## Density of states near the Fermi level and change in volume per atom in a set of point defects in crystals that contain tungsten

Calculations with r2SCAN+D3(BJ), run in VASP, provide the density of states near the Fermi level and change in volume per atom of the 7 point defects in crystals that contain tungsten listed below.

| crystal | crystal structure | defect | DOS within 0.4 eV of the Fermi level (states/eV per atom) | change in volume (%) |
|---|---|---|---|---|
| W2Mo2Te5Se3 | Pm | 20% Sb | 0.35 | -1.829 |
| TaWS4 | P-6m2 | Cr-doped, cell of 24 atoms | 0.34 | -0.951 |
| NbWSe4 | P-6m2 | P-doped, cell of 24 atoms | 0.47 | -0.565 |
| TiWMoS6 | P3m1 | 4.17% As | 0.27 | -0.352 |
| Ta2WMoS8 | Pmm2 | 6.25% Cl | 0.31 | -0.188 |
| NbW3SeS7 | P3m1 | P-doped, cell of 36 atoms | 0.28 | -0.132 |
| NbWMo2Se8 | Pmm2 | Sb-doped, cell of 24 atoms | 0.27 | 1.112 |

A larger change in volume per atom is usually accompanied by a lower density of states near the Fermi level in this table. Not every crystal fits. P-doped NbW3SeS7 has a larger change in volume per atom than TiWMoS6 with 4.17% As (-0.132 % against -0.352 %), but a higher density of states near the Fermi level (0.28 states/eV per atom against 0.27 states/eV per atom). Averaged over the 4 crystals that contain molybdenum, the density of states near the Fermi level is 0.30 states/eV per atom. For the remaining crystals the average is 0.36 states/eV per atom.